This page collects the volume per atom and maximum atomic spin moment of 16 crystals that contain cobalt, as calculated with PBEsol in VASP. The column for mean atomic mass is derived from the formula alone and is not a calculated result.

| crystal | structure | volume per atom (Å³) | mean atomic mass (u) | max. spin moment of an atom (μB) |
|---|---|---|---|---|
| Ga4Co3Ir | Im-3m | 12.187 | 81 | 0.18 |
| Co2As | Pnma | 11.361 | 64 | 0.23 |
| TiCo8Mo3 | P-4m2 | 11.629 | 67 | 0.49 |
| Al3CoNi | R3m | 13.271 | 40 | 1.12 |
| V2Mn3Ga2Co | R3m | 11.582 | 58 | 1.22 |
| Fe3CoB4 | Imm2 | 7.752 | 34 | 1.48 |
| CoIr | WC type | 12.472 | 126 | 1.50 |
| CaCoO2 | P4/mmm | 11.145 | 33 | 1.52 |
| TiCo3Cu4 | P3m1 | 11.491 | 60 | 1.58 |
| Co6NiCu | Pm | 10.486 | 59 | 1.62 |
| CoNiPt4 | P4/nmm | 13.605 | 150 | 1.97 |
| CoNi2Pt12 | I4/m | 14.227 | 168 | 1.97 |
| MnFe2Co2 | Fmmm | 10.857 | 57 | 2.36 |
| Fe2Co3 | C2/m | 10.725 | 58 | 2.45 |
| Mg2Co3O5 | Imm2 | 11.347 | 31 | 2.50 |
| Fe2CoPt | I4/mmm | 12.137 | 91 | 2.64 |

The maximum atomic spin moment is largest for Fe2CoPt and smallest for Ga4Co3Ir, at 2.64 μB and 0.18 μB respectively. We see no consistent pattern between the maximum atomic spin moment and the volume per atom among these entries. The maximum atomic spin moment of Fe3CoB4 and of CoIr is nearly identical, at 1.48 μB and 1.50 μB, yet the volume per atom is 7.752 Å³ for Fe3CoB4 and 12.472 Å³ for CoIr.